### Density of states near the Fermi level and distance to the site's neighbours of point defects in crystals that contain gold

Calculations with HISS in the unnamed plane-wave code gave the density of states near the Fermi level and distance to the site's neighbours of 9 point defects in crystals that contain gold, which are collected in the table.

| crystal | crystal structure | defect | DOS within 0.4 eV of the Fermi level (states/eV per atom) | mean distance to neighbours (Å) |
|---|---|---|---|---|
| K2AuBr4 | P4/mmm | Rb-doped, cell of 28 atoms | 0.298 | 3.51 |
| Ta3Au | Pm-3n | V-doped, cell of 32 atoms | 0.708 | 3.01 |
| Ti3Au | Pm-3n | Hf-doped, cell of 32 atoms | 0.612 | 2.99 |
| AgAu3 | I4/mmm | In-doped, cell of 32 atoms | 0.227 | 2.93 |
| Au5Sn | R32 | Zr-doped, cell of 24 atoms | 0.259 | 2.92 |
| Zn5Au | P-62m | 6.67% Al | 0.175 | 2.78 |
| AuSn | NiAs type | Ru-doped, cell of 32 atoms | 0.281 | 2.72 |
| Cu3Au | Cu3Au type | Pd-doped, cell of 32 atoms | 0.196 | 2.64 |
| CaAl8Au4Si | P4mm | Pt-doped, cell of 28 atoms | 0.232 | 2.50 |

As a tendency, the crystals whose density of states near the Fermi level is higher also show a larger distance to the site's neighbours. One departure from this concerns Ru-doped AuSn and In-doped AgAu3. Although the density of states near the Fermi level of Ru-doped AuSn is higher, at 0.281 states/eV per atom against 0.227 states/eV per atom, its distance to the site's neighbours is smaller, at 2.72 Å against 2.93 Å. The largest distance to the site's neighbours in the table is that of Rb-doped K2AuBr4, at 3.51 Å, and the smallest is that of Pt-doped CaAl8Au4Si, at 2.50 Å.